This table covers 7 crystals of two elements. Its columns give the band gaps, computed with G0W0@PBE using ABINIT. The structures were relaxed beforehand. That was done with rev-vdW-DF2. The mean atomic mass is not a calculated result. It follows directly from the formula.

| crystal | mean atomic mass (u) | band gap (eV) |
|---|---|---|
| HgI2 (P4_2/nmc) | 151.46 | 1.9 |
| PbI2 (P6_3mc) | 153.67 | 3.1 |
| PbI2 (Cmce) | 153.67 | 3.1 |
| PbBr2 (CdI2 type) | 122.34 | 3.6 |
| PbBr2 (Cmce) | 122.34 | 3.7 |
| ZrI4 (P-43m) | 119.76 | 4.2 |
| PbCl2 (Cmce) | 92.70 | 4.5 |

PbCl2 has the largest band gap here, 4.5 eV. HgI2 has the smallest, 1.9 eV. Put the band gap next to the mean atomic mass. Where the band gap is larger, the mean atomic mass is mostly lower. Compare PbI2 (P6_3mc) with HgI2. The band gap is 3.1 eV for PbI2 (P6_3mc) and 1.9 eV for HgI2. The mean atomic mass is 153.67 u for PbI2 (P6_3mc) and 151.46 u for HgI2. So here the trend breaks, since the mean atomic mass of PbI2 (P6_3mc) is higher. Now split the table. 4 crystals contain iodine. Their mean band gap is 3.1 eV. The others average 3.9 eV. Go down a group with one element: PbCl2 4.5 eV, PbBr2 (Cmce) 3.7 eV, PbI2 (Cmce) 3.1 eV. The band gap falls steadily along the way.